### Computed density and mean nearest-neighbour distance of crystals of space group R-3m that contain nickel

The table holds calculated density and mean nearest-neighbour distance. It covers 8 crystals of space group R-3m that contain nickel. The method is LAK, and the program is VASP. Unlike the other columns, the mean atomic mass needs no calculation. It is fixed by the formula.

<table>
<tr><th>crystal</th><th>mean atomic mass (u)</th><th>density (g/cm³)</th><th>mean nearest-neighbour distance (Å)</th></tr>
<tr><td>CoNi4Si10</td><td>38.30</td><td>4.870</td><td>2.31</td></tr>
<tr><td>Al4Ni3</td><td>40.57</td><td>5.087</td><td>2.46</td></tr>
<tr><td>AlNi</td><td>42.84</td><td>5.667</td><td>2.51</td></tr>
<tr><td>CoNiO2</td><td>37.41</td><td>6.226</td><td>1.86</td></tr>
<tr><td>AlNiCu2</td><td>53.19</td><td>7.037</td><td>2.56</td></tr>
<tr><td>NiCu</td><td>61.12</td><td>8.839</td><td>2.53</td></tr>
<tr><td>Ni3Cu3Sn2</td><td>75.52</td><td>9.001</td><td>2.60</td></tr>
<tr><td>NiRu</td><td>79.88</td><td>10.415</td><td>2.61</td></tr>
</table>

Crystals with a higher mean atomic mass mostly have a higher density as well. Al4Ni3 and CoNiO2 run against this tendency. The mean atomic mass of Al4Ni3 is higher, at 40.57 u against 37.41 u. Yet its density is lower, at 5.087 g/cm³ against 6.226 g/cm³.

Density equals mean atomic mass over volume per atom. The atoms of Al4Ni3 are heavier than those of CoNiO2. They also take up more room, at 13.2 Å³ against 10.0 Å³. The volume wins, so Al4Ni3 is the less dense crystal. The density ranges from 4.870 g/cm³ for CoNi4Si10 to 10.415 g/cm³ for NiRu.